**Mean nearest-neighbour distance, density of states near the Fermi level, work function and surface energy of selected films with (100) faces**

The following table summarizes calculated mean nearest-neighbour distance, density of states near the Fermi level, work function and surface energy for 11 films with (100) faces. The calculations employed r2SCAN as implemented in the unnamed plane-wave code.

| crystal | crystal structure | film | mean nearest-neighbour distance (Å) | DOS within 0.2 eV of the Fermi level (states/eV per atom) | work function (eV) | surface energy (J/m²) |
|---|---|---|---|---|---|---|
| Ta8W(100) | I4/mmm | 14.7 Å | 2.7685 | 0.801 | 3.809 | 2.678 |
| AuPdSn8(100) | C222 | 9.9 Å | 2.7425 | 0.356 | 4.385 | 0.586 |
| Nb8Au(100) | I4/mmm | 4.8 Å | 2.7057 | 0.804 | 3.604 | 2.754 |
| HfTiSi3Ge(100) | C2 | 6.4 Å | 2.5799 | 0.506 | 4.146 | 1.752 |
| IrRu2(100) | Immm | 8.1 Å | 2.5591 | 1.305 | 4.399 | 3.167 |
| ZrTiSi2(100) | P2_1/m | 15.4 Å | 2.5493 | 0.458 | 3.478 | 1.855 |
| TaW2Si6(100) | C2/m | 7.9 Å | 2.5444 | 0.519 | 4.370 | 2.378 |
| LuRu2Si2(100) | I4/mmm | 8.3 Å | 2.4797 | 0.598 | 4.536 | 2.419 |
| HfTiMo2Si4(100) | C2/m | 12.5 Å | 2.4770 | 0.391 | 3.917 | 2.237 |
| Sr2Cu3O5(100) | Cmmm | 3.9 Å | 1.9854 | 0.451 | 4.265 | 1.110 |
| TiWO4(100) | I-4m2 | 3.9 Å | 1.8425 | 0.364 | 3.983 | 0.891 |

Of all entries, IrRu2(100) shows the highest density of states near the Fermi level, 1.305 states/eV per atom, whereas the density of states near the Fermi level of AuPdSn8(100), 0.356 states/eV per atom, is the lowest. In general, the density of states near the Fermi level is higher where the surface energy is higher, although the relation is not strict.

One departure from the trend concerns HfTiMo2Si4(100) and HfTiSi3Ge(100): the surface energy of HfTiMo2Si4(100) is higher (2.237 J/m² versus 1.752 J/m²), yet its density of states near the Fermi level (0.391 states/eV per atom) is lower than that of HfTiSi3Ge(100) (0.506 states/eV per atom). Crystals that contain titanium, 4 in number, show a mean density of states near the Fermi level of 0.430 states/eV per atom, whereas the others show a mean of 0.691 states/eV per atom.